# Table of band gap, volume per atom and density for crystals of space group I-42m

For 14 crystals of space group I-42m, the band gap, volume per atom and density were calculated with PBEsol, using CP2K 2026.2, and are listed below. Unlike the other columns, the mean atomic mass comes directly from the formula.

| crystal | mean atomic mass (u) | band gap (eV) | volume per atom (Å³) | density (g/cm³) |
|---|---|---|---|---|
| NaLaSn2O6 | 50 | 1.5 | 13.317 | 6.2 |
| NiSi3P4 | 33 | 0.2 | 17.417 | 3.2 |
| La4MnFeCo2Si4 | 75 | 0.0 | 19.498 | 6.4 |
| ZrHf2TiS8 | 63 | 0.6 | 19.646 | 5.3 |
| CoAg2SnS4 | 65 | 0.0 | 21.973 | 4.9 |
| CdCu2GeSe4 | 79 | 0.0 | 23.238 | 5.6 |
| ZnIn2S4 | 60 | 1.3 | 23.585 | 4.3 |
| CdCu2SnSe4 | 84 | 0.0 | 24.779 | 5.6 |
| Cu2HgSnSe4 | 95 | 0.0 | 24.817 | 6.4 |
| Cu3PTe4 | 92 | 0.0 | 25.868 | 5.9 |
| ZnAg2SnTe4 | 114 | 0.0 | 32.242 | 5.9 |
| Rb3NbS4 | 60 | 2.4 | 40.018 | 2.5 |
| Rb3NbSe4 | 83 | 2.0 | 45.492 | 3.0 |
| Rb3NbTe4 | 107 | 1.4 | 56.203 | 3.2 |

- Along Rb3NbS4 2.5 g/cm³, Rb3NbSe4 3.0 g/cm³, Rb3NbTe4 3.2 g/cm³, only one element changes, each time to the next heavier member of its group, and the density grows with every step.
- In most cases, a larger band gap goes with a lower density.
- NaLaSn2O6 and CoAg2SnS4 depart from this tendency. The band gap of NaLaSn2O6 is larger (1.5 eV against 0.0 eV), but its density is higher (6.2 g/cm³ against 4.9 g/cm³).
- The mean density is 2.9 g/cm³ among the 3 crystals that contain niobium and 5.4 g/cm³ among the others.